### A table of density, mean nearest-neighbour distance and formation energy for crystals that contain silicon

This table gathers calculated values of density, mean nearest-neighbour distance and formation energy for 14 crystals that contain silicon. The calculations used PBE and were run in the unnamed plane-wave code. Mean atomic masses are taken from the chemical formulas rather than from the calculations. The calculations say nothing about whether each of these crystals can be made, and a few are so far only on paper.

| crystal | structure | density (g/cm³) | mean nearest-neighbour distance (Å) | formation energy (eV/atom) | mean atomic mass (u) |
|---|---|---|---|---|---|
| SnGeSiC | Imm2 | 5.217 | 2.0149 | 0.390 | 57.86 |
| Si3GeSn2 | Cm | 4.261 | 2.4699 | 0.096 | 65.72 |
| TiWSi2Ge2 | Amm2 | 8.089 | 2.6728 | -0.236 | 72.19 |
| Ta3MoSi4Ge4 | I4mm | 9.409 | 2.7066 | -0.271 | 86.80 |
| ZrMoSi2Ge2 | Amm2 | 6.745 | 2.7464 | -0.275 | 64.77 |
| ZrIr6Si3Ge3 | P-6m2 | 12.638 | 2.5072 | -0.331 | 118.98 |
| PtRu3SiGe3 | Pm | 10.254 | 2.4850 | -0.369 | 93.03 |
| Zr3V2Ru3Si | P-6 | 7.850 | 2.6011 | -0.400 | 78.54 |
| Mn4Al4CoNi3Si4 | P-43m | 6.172 | 2.4344 | -0.417 | 42.19 |
| Co4PtSi10 | C2/m | 5.862 | 2.3170 | -0.465 | 47.44 |
| ZrHfTi2Si4 | Pmmm | 6.093 | 2.6967 | -0.491 | 59.72 |
| CoPdSi2 | P2_1/m | 6.882 | 2.3273 | -0.537 | 55.38 |
| Si5GeN8 | I-4 | 3.834 | 1.7588 | -0.786 | 23.22 |
| WSiO5 | I4mm | 4.611 | 1.7271 | -2.180 | 41.70 |

As a general tendency, the mean atomic mass is higher in crystals whose density is higher. Mn4Al4CoNi3Si4 and Si3GeSn2 go against this trend: Mn4Al4CoNi3Si4 has the higher density of the two (6.172 g/cm³ against 4.261 g/cm³), yet its mean atomic mass is lower (42.19 u against 65.72 u). What makes Si3GeSn2 less dense than Mn4Al4CoNi3Si4, even with heavier atoms, is the volume per atom, 25.6 Å³ compared with 11.4 Å³. At the two ends of the density range sit ZrIr6Si3Ge3, with 12.638 g/cm³, and Si5GeN8, with 3.834 g/cm³.